Crystals of space group I-4: elastic constant C44, band gap and Poisson's ratio

The table lists the elastic constant C44, band gap and Poisson's ratio of 10 crystals of space group I-4, calculated with r2SCAN in the unnamed plane-wave code. Mean atomic mass is derived from composition and is not a calculated result.

```json
[
  {"crystal": "Cu2SiSnP4", "C44 (GPa)": 35.0, "band gap (eV)": 0.00, "Poisson's ratio": 0.38, "mean atomic mass (u)": 49.7},
  {"crystal": "GaInAg2Te4", "C44 (GPa)": 21.8, "band gap (eV)": 0.66, "Poisson's ratio": 0.34, "mean atomic mass (u)": 113.8},
  {"crystal": "Al5Sb4As", "C44 (GPa)": 44.0, "band gap (eV)": 1.54, "Poisson's ratio": 0.26, "mean atomic mass (u)": 69.7},
  {"crystal": "Ga5AsP4", "C44 (GPa)": 70.4, "band gap (eV)": 1.81, "Poisson's ratio": 0.23, "mean atomic mass (u)": 54.7},
  {"crystal": "MgGa2Te4", "C44 (GPa)": 24.9, "band gap (eV)": 1.85, "Poisson's ratio": 0.26, "mean atomic mass (u)": 96.3},
  {"crystal": "ZnAlGaSe4", "C44 (GPa)": 38.3, "band gap (eV)": 2.54, "Poisson's ratio": 0.24, "mean atomic mass (u)": 68.3},
  {"crystal": "ZrHfGe2O8", "C44 (GPa)": 82.5, "band gap (eV)": 4.73, "Poisson's ratio": 0.31, "mean atomic mass (u)": 45.2},
  {"crystal": "GaPO4", "C44 (GPa)": 20.4, "band gap (eV)": 5.57, "Poisson's ratio": 0.20, "mean atomic mass (u)": 27.4},
  {"crystal": "AlPO4", "C44 (GPa)": 17.1, "band gap (eV)": 6.50, "Poisson's ratio": 0.10, "mean atomic mass (u)": 20.3},
  {"crystal": "BPO4", "C44 (GPa)": 70.5, "band gap (eV)": 8.26, "Poisson's ratio": 0.12, "mean atomic mass (u)": 17.6}
]
```

The highest Poisson's ratio belongs to Cu2SiSnP4 (0.38), the lowest Poisson's ratio to AlPO4 (0.10). Poisson's ratio and band gap tend to run opposite ways: a higher Poisson's ratio mostly means a smaller band gap. Against this, ZrHfGe2O8 has a higher Poisson's ratio than Ga5AsP4 (0.31 against 0.23) but a larger band gap (4.73 eV against 1.81 eV). Crystals that contain oxygen (4 in the table) average 0.18 in Poisson's ratio, the remaining ones 0.29.